Computed density and volume per atom for a set of crystals of space group P6_3/mmc

The table below lists the density and volume per atom of 11 crystals of space group P6_3/mmc. All values were calculated with RPBE in the unnamed code.

| crystal | density (g/cm³) | volume per atom (Å³) |
|---|---|---|
| Na | 0.97 | 39.51 |
| Sr | 2.48 | 58.55 |
| Sc | 2.90 | 25.74 |
| La | 5.84 | 39.50 |
| Nb | 8.11 | 19.02 |
| Ni | 8.67 | 11.24 |
| Pd | 11.16 | 15.84 |
| Hf | 12.72 | 23.30 |
| Au | 17.66 | 18.52 |
| Pt | 20.26 | 15.99 |
| Ir | 21.69 | 14.72 |

It can be seen that density and volume per atom mostly run in opposite directions: the crystals with a higher density usually have a smaller volume per atom. The trend does not hold everywhere. Compared with Ni, Au has a higher density (17.66 g/cm³ against 8.67 g/cm³), but its volume per atom is larger (18.52 Å³ against 11.24 Å³). For Au, each atom takes up more room than in Ni, yet the density is higher. This is because the mean atomic mass of Au, 197 u, is greater than that of Ni, 59 u. The density ranges from 0.97 g/cm³ for Na to 21.69 g/cm³ for Ir.